Crystals that contain silicon: calculated minimum direct gaps

We calculate the minimum direct gaps of 9 crystals that contain silicon with RPBE in SIESTA 5.4.2, and the table below gives the results. These calculations start from structures that we relax beforehand with PBE. The formula alone gives the mean atomic mass, so this column is not a calculated result.

| crystal | structure | mean atomic mass (u) | minimum direct gap (eV) |
|---|---|---|---|
| Si2Ge3 | R3m | 54.81 | 0.6 |
| SnSiO4 | Pmn2_1 | 35.13 | 1.6 |
| Si9Ge | R3m | 32.54 | 1.4 |
| Si3Ge3N8 | R-3m | 29.59 | 2.7 |
| ScNbSi2O8 | I-4m2 | 26.84 | 3.0 |
| TiSiC2 | P6_3mc | 24.99 | 1.3 |
| MgSiO3 | R3c | 20.08 | 5.1 |
| SiC | P6_3mc | 20.05 | 3.2 |
| SiO2 | C222_1 | 20.03 | 5.8 |

Of all entries, SiO2 shows the largest minimum direct gap (5.8 eV) and Si2Ge3 the smallest minimum direct gap (0.6 eV). Sorting the rows by mean atomic mass shows that the minimum direct gap mostly drops along the way, so a higher mean atomic mass tends to mean a smaller minimum direct gap.

The tendency does not hold for SnSiO4 and TiSiC2. Although SnSiO4 has the higher mean atomic mass of the two, 35.13 u against 24.99 u, its minimum direct gap of 1.6 eV is larger than the 1.3 eV of TiSiC2. With almost equal mean atomic mass, 20.05 u for SiC and 20.03 u for SiO2, the two crystals still differ clearly in minimum direct gap (3.2 eV and 5.8 eV). The mean minimum direct gap comes to 3.9 eV for the 4 crystals that contain oxygen and to 1.8 eV for the others.